Calculated lattice parameter b and lattice parameter a for crystals of space group Pm that contain selenium

Using CP2K with optB88-vdW, lattice parameter b and lattice parameter a were calculated for 18 crystals of space group Pm that contain selenium. The table gives the results.

| crystal | b (Å) | a (Å) |
|---|---|---|
| W2Mo2TeSe7 | 3.3867 | 5.8505 |
| Re2W2TeSe7 | 3.3177 | 5.8560 |
| Hf2WMoSe3S5 | 3.3841 | 5.9484 |
| Nb2W2TeSe7 | 3.4573 | 5.9830 |
| HfTaSe2S2 | 3.5529 | 6.0655 |
| Hf3WSe3S5 | 3.4790 | 6.0715 |
| W4Te5Se3 | 3.4964 | 6.1963 |
| Ti2W2Te6SeS | 3.6009 | 6.2279 |
| ReW3Te6Se2 | 3.5136 | 6.2301 |
| W3MoTe6Se2 | 3.5077 | 6.2648 |
| WMo3Te7Se | 3.5571 | 6.3186 |
| NbW3Te6Se2 | 3.5120 | 6.3447 |
| TiNbTe2Se2 | 3.6608 | 6.3603 |
| V3WTe7Se | 3.5428 | 6.4420 |
| Ta3WTe7Se | 3.5992 | 6.5704 |
| TiSn3Se3S5 | 3.7411 | 6.5773 |
| Zr3WTe7Se | 3.8634 | 6.7346 |
| GaIn3Se4 | 4.0323 | 6.9946 |

In general, lattice parameter b and lattice parameter a go up together here, with a few departures. Not every pair fits. HfTaSe2S2 has 3.5529 Å for the lattice parameter b and W3MoTe6Se2 has 3.5077 Å, but the lattice parameter a of HfTaSe2S2 (6.0655 Å) is smaller than that of W3MoTe6Se2 (6.2648 Å). A further exception: Ti2W2Te6SeS has the larger lattice parameter b (3.6009 Å against 3.5120 Å for NbW3Te6Se2), but its lattice parameter a (6.2279 Å) is smaller than the 6.3447 Å of NbW3Te6Se2. At 6.9946 Å, the lattice parameter a of GaIn3Se4 is the largest in the set, while W2Mo2TeSe7 sits at the bottom with 5.8505 Å. The 3 crystals that contain hafnium have a mean lattice parameter a of 6.0285 Å. The others average 6.3301 Å.